The table below gives the density, minimum direct gap and mean nearest-neighbour distance of 10 crystals of space group I-42d. All values come from WC calculations carried out in GPAW 26.7.0.

| crystal | density (g/cm³) | minimum direct gap (eV) | mean nearest-neighbour distance (Å) |
|---|---|---|---|
| AgBO2 | 6.8 | 1.54 | 1.7210 |
| Al2CO | 3.0 | 2.21 | 1.9305 |
| MgGeP2 | 3.0 | 1.30 | 2.3854 |
| LiBO2 | 2.8 | 7.37 | 1.6081 |
| AgGaS2 | 4.7 | 0.81 | 2.3557 |
| ZnSnP2 | 4.6 | 0.78 | 2.4005 |
| Al2TeC | 4.3 | 0.63 | 2.1700 |
| CdSiAs2 | 5.1 | 0.55 | 2.4343 |
| ZnGeP2 | 4.2 | 1.25 | 2.3411 |
| ZnSiP2 | 3.4 | 1.17 | 2.2796 |

The mean nearest-neighbour distance and the minimum direct gap largely run against each other: where the mean nearest-neighbour distance is larger, the minimum direct gap is usually smaller. One exception concerns MgGeP2 and Al2TeC: MgGeP2 has the larger mean nearest-neighbour distance, 2.3854 Å compared with 2.1700 Å, but its minimum direct gap, 1.30 eV, is larger than the 0.63 eV of Al2TeC.